Calculated net spin moments per atom of crystals of space group P2/m

For 8 crystals of space group P2/m, net spin moments per atom were calculated with VASP 6.6.1 at the r2SCAN level, and the results are collected below. All structures come from an earlier relaxation with PBE+U. Only the mean atomic mass does not come from the calculations, since it follows directly from the formula.

```
crystal	mean atomic mass (u)	net moment per atom (μB)
Li3Ni3SiO8	23.53	0.07
Na3TiFe3O8	27.49	0.33
Na4Mn3FeO8	27.54	0.06
Co11CuO16	34.56	0.07
Sr4CaMn5O15	36.21	0.13
Mn4PdO5	40.62	0.00
Sr2Fe3O5	42.28	0.00
Fe3Pb2O5	66.19	0.00
```

- In general, the net spin moment per atom is smaller where the mean atomic mass is higher, with some exceptions.
- The trend does not hold for Sr4CaMn5O15 and Na4Mn3FeO8. Although Sr4CaMn5O15 has the higher mean atomic mass (36.21 u against 27.54 u), its net spin moment per atom is larger: 0.13 μB against 0.06 μB.
- Close in mean atomic mass, at 27.49 u and 27.54 u, Na3TiFe3O8 and Na4Mn3FeO8 still lie well apart in net spin moment per atom, with 0.33 μB and 0.06 μB.

Calculations of this kind do not show whether all of these crystals can be made, and some exist only on paper.